## Longitudinal speed of sound and volume per atom of crystals of space group Fm-3m that contain tungsten

Calculations with PBEsol in Quantum ESPRESSO gave the longitudinal speed of sound and volume per atom of 7 crystals of space group Fm-3m that contain tungsten, which are listed in the table.

| crystal | longitudinal speed of sound (km/s) | volume per atom (Å³) |
|---|---|---|
| Ba2MgWSe6 | 3.6 | 25.89 |
| Ba2MgWS6 | 4.5 | 22.53 |
| RbW3 | 4.0 | 17.77 |
| VW3 | 5.3 | 14.97 |
| Ba2MgWO6 | 5.8 | 13.15 |
| Ba2NiWO6 | 5.7 | 12.91 |
| Cr3W | 6.4 | 12.36 |

In most pairs of crystals, the one with the higher longitudinal speed of sound had the smaller volume per atom. Ba2MgWS6 and RbW3 did not fit this. The longitudinal speed of sound of Ba2MgWS6 was higher (4.5 km/s against 4.0 km/s), but its volume per atom, 22.53 Å³, was larger than the 17.77 Å³ of RbW3. Along Ba2MgWO6 13.15 Å³, Ba2MgWS6 22.53 Å³, Ba2MgWSe6 25.89 Å³, one element moved down its group while the others stayed the same, and each step raised the volume per atom. Of all entries, Ba2MgWSe6 had the largest volume per atom, at 25.89 Å³, and Cr3W the smallest, at 12.36 Å³. Of the crystals in the table, 3 contain magnesium. Their mean volume per atom was 20.52 Å³, against 14.50 Å³ for the others.